This table holds shear modulus and formation energy of 10 crystals that contain nitrogen, each computed with r2SCAN using GPAW 26.7.0.

```json
[
  {"crystal": "InN", "structure": "rock salt", "shear modulus (GPa)": 110.1, "formation energy (eV/atom)": 0.0793},
  {"crystal": "ScInN2", "structure": "P4/mmm", "shear modulus (GPa)": 124.7, "formation energy (eV/atom)": -0.9973},
  {"crystal": "YN", "structure": "rock salt", "shear modulus (GPa)": 129.7, "formation energy (eV/atom)": -1.9862},
  {"crystal": "AlN", "structure": "zinc blende", "shear modulus (GPa)": 131.2, "formation energy (eV/atom)": -1.5864},
  {"crystal": "AlN", "structure": "wurtzite", "shear modulus (GPa)": 132.4, "formation energy (eV/atom)": -1.6106},
  {"crystal": "AlN", "structure": "P6_3/mmc", "shear modulus (GPa)": 133.1, "formation energy (eV/atom)": -1.4906},
  {"crystal": "ScN", "structure": "rock salt", "shear modulus (GPa)": 169.5, "formation energy (eV/atom)": -2.1953},
  {"crystal": "AlN", "structure": "NiAs type", "shear modulus (GPa)": 194.5, "formation energy (eV/atom)": -1.2553},
  {"crystal": "AlN", "structure": "rock salt", "shear modulus (GPa)": 234.4, "formation energy (eV/atom)": -1.4255},
  {"crystal": "BN", "structure": "zinc blende", "shear modulus (GPa)": 404.2, "formation energy (eV/atom)": -1.3158}
]
```

The shear modulus is highest for BN and lowest for InN, at 404.2 GPa and 110.1 GPa. The formation energy and the shear modulus show no clear relation in this table.